**Results for crystals that contain germanium: mean nearest-neighbour distance, formation energy and density**

We calculated mean nearest-neighbour distance, formation energy and density for 8 crystals that contain germanium with rev-vdW-DF2 in VASP, and the results are collected in the table below.

| crystal | structure | mean nearest-neighbour distance (Å) | formation energy (eV/atom) | density (g/cm³) |
|---|---|---|---|---|
| Ta3Ge2Sn3C4 | P3m1 | 2.21 | 0.49 | 8.310 |
| GeBi2Se4 | R3m | 2.84 | -0.32 | 7.016 |
| GeSnSe2 | Cm | 2.65 | -0.36 | 5.707 |
| ZnCdGeO3 | P4mm | 2.11 | -0.97 | 5.633 |
| GeSnSe2 | P4/nmm | 2.80 | -0.17 | 5.574 |
| Ge2Sn2Se3S | Pm | 2.61 | -0.38 | 5.428 |
| GaGeSbS4 | R3m | 2.54 | -0.43 | 4.345 |
| Sc2GeS | R-3m | 2.67 | -1.46 | 4.219 |

The density is highest for Ta3Ge2Sn3C4, at 8.310 g/cm³, and lowest for Sc2GeS, at 4.219 g/cm³. Sorting by formation energy mostly sorts by density as well: crystals with a higher formation energy generally show a higher density. GeSnSe2 (P4/nmm) and GeSnSe2 (Cm) are a case where it does not hold. GeSnSe2 (P4/nmm) has -0.17 eV/atom for formation energy and GeSnSe2 (Cm) has -0.36 eV/atom, yet the density of GeSnSe2 (P4/nmm) is lower, at 5.574 g/cm³ against 5.707 g/cm³.